Calculations with PBEsol in VASP 6.6.1 give the work function, band gap and mean nearest-neighbour distance of the 17 films with (110) faces that contain sulfur listed below.

| crystal | crystal structure | film | work function (eV) | band gap (eV) | mean nearest-neighbour distance (Å) |
|---|---|---|---|---|---|
| CeS(110) | rock salt | 7.9 Å | 2.42 | 0.0 | 2.75 |
| EuS(110) | rock salt | 6.1 Å | 2.62 | 0.0 | 2.82 |
| ScS(110) | – | 11 Å, Sc at the surface | 3.04 | 0.0 | 2.52 |
| Eu2TeS(110) | P4/mmm | 6.1 Å | 3.12 | 0.0 | 2.91 |
| Sc2InS3(110) | – | 11 Å, In at the surface | 3.69 | 0.0 | 2.58 |
| SnS(110) | rock salt | 10.1 Å | 3.97 | 0.0 | 2.74 |
| Ta4SeS(110) | P4mm | 4.7 Å | 4.08 | 0.0 | 2.57 |
| CsRbPt3S4(110) | Fmm2 | 8.3 Å | 4.26 | 0.0 | 2.54 |
| PbS(110) | rock salt | 6.3 Å | 4.31 | 0.0 | 2.87 |
| TaReTe2S2(110) | Imm2 | 15.3 Å | 4.70 | 0.0 | 2.48 |
| ReTeS(110) | F-43m | 8.8 Å | 4.80 | 0.0 | 2.42 |
| RuS2(110) | Pa-3 | 5.9 Å | 4.83 | 0.0 | 2.18 |
| WSnTe2S2(110) | Imm2 | 16.1 Å | 4.90 | 0.0 | 2.52 |
| CdS(110) | rock salt | 9.5 Å | 5.00 | 0.0 | 2.62 |
| NiS(110) | rock salt | 9.9 Å | 5.02 | 0.0 | 2.24 |
| NiCuSe2S2(110) | P2/m | 5.8 Å | 5.09 | 0.0 | 2.26 |
| NiS2(110) | Pa-3 | 7.8 Å | 5.16 | 0.0 | 2.12 |

As a rule, though not without exceptions, a larger work function goes with a smaller mean nearest-neighbour distance in this table. The tendency does not hold for PbS(110) and ScS(110). The work function of PbS(110) is larger (4.31 eV against 3.04 eV), but its mean nearest-neighbour distance is larger (2.87 Å against 2.52 Å).